Results for point defects in crystals that contain tin: gap between filled and empty levels and defect formation energy

Calculated gap between filled and empty levels and defect formation energy (method r2SCAN, code GPAW) are tabulated for 20 point defects in crystals that contain tin.

| crystal | crystal structure | defect | gap between filled and empty levels (eV) | defect formation energy (eV) |
|---|---|---|---|---|
| SiGe3Sn2N8 | Pm | Si-on-Ge antisite (site 1 of 3), cell of 28 atoms | 1.930 | −2.6 |
| Al2SnPbO6 | R3 | Al-on-Pb antisite, cell of 40 atoms | 0.000 | −2.2 |
| Si5Ge4Sn | Imm2 | Si-on-Sn antisite, cell of 50 atoms | 0.362 | −0.4 |
| Si5GeSn2 | Cmm2 | Si-on-Sn antisite, cell of 32 atoms | 0.424 | −0.3 |
| Si8GeSn3 | P31m | Si vacancy (next to 1 Ge and 3 Sn), cell of 35 atoms | 0.000 | 1.3 |
| NaSnP | P6_3mc | P interstitial, cell of 25 atoms | 0.000 | 1.7 |
| NaSnSb | P6_3mc | Sn-on-Na antisite, cell of 24 atoms | 0.000 | 1.9 |
| HfGe2SnO8 | I-4 | H interstitial, cell of 25 atoms | 0.000 | 2.2 |
| Si2Sn3 | Cm | Sn vacancy (site 3 of 6), cell of 29 atoms | 0.000 | 2.3 |
| Si3Sn | R3m | Si vacancy (next to 3 Si and 1 Sn), cell of 27 atoms | 0.000 | 2.3 |
| TiSn3SeS7 | Cm | Se-on-Sn antisite (next to 6 S), cell of 24 atoms | 0.743 | 2.4 |
| MgSn2Pb3Se6 | P3m1 | Se vacancy (site 5 of 6), cell of 35 atoms | 0.257 | 2.4 |
| Si11Sn | Cm | Si vacancy (site 10 of 11), cell of 23 atoms | 0.000 | 2.6 |
| SnPb4TeSe4 | R3m | Sn interstitial, cell of 31 atoms | 0.000 | 2.7 |
| YNbNi2Sn2 | R3m | Sn interstitial, cell of 25 atoms | 0.000 | 2.9 |
| Mg2SiSnN4 | Pc | Mg interstitial, cell of 33 atoms | 1.450 | 3.6 |
| Si3Sn3N8 | Pm | Xe interstitial, cell of 29 atoms | 1.820 | 4.1 |
| HfSi2Ge2SnN8 | P1 | Ge vacancy (site 1 of 2), cell of 27 atoms | 0.541 | 6.4 |
| Sn3N4 | Fd-3m | Sn vacancy (4-fold site), cell of 27 atoms | 0.000 | 8.2 |
| SnSiO4 | P-42_1m | Si vacancy, cell of 23 atoms | 0.000 | 14.4 |

The Si vacancy in SnSiO4 marks the upper end of the defect formation energy range with 14.4 eV, and the Si-on-Ge antisite in SiGe3Sn2N8 the lower end with −2.6 eV. No systematic dependence of the defect formation energy on the gap between filled and empty levels is apparent.

Defect energies are for neutral defects, with atoms exchanged against the pure elements.